Minimum direct gap and volume per atom of crystals of space group I4/mmm

For each of 7 crystals of space group I4/mmm, the table gives the minimum direct gap and volume per atom as calculated with PBE in VASP.

```
crystal      minimum direct gap (eV)  volume per atom (Å³)
CsAuBr3                        0.793                37.143
Na5Sr2As3                      0.411                29.009
Ba2ZrS4                        0.796                28.351
SrMg2Sn2S5                     0.260                23.182
K2La2Sn3O10                    1.528                15.127
Ca2BeN2                        1.081                14.651
Ca2SiO4                        5.123                10.916
```

- On the whole, the volume per atom falls as the minimum direct gap rises.
- Compare CsAuBr3 with SrMg2Sn2S5: the minimum direct gap is 0.793 eV against 0.260 eV, so larger for CsAuBr3, while the volume per atom of CsAuBr3 is larger, 37.143 Å³ against 23.182 Å³.
- CsAuBr3 has the largest volume per atom (37.143 Å³), while Ca2SiO4 has the smallest volume per atom (10.916 Å³).

Volumes from PBE tend to be a little larger than measured ones, which makes densities slightly low.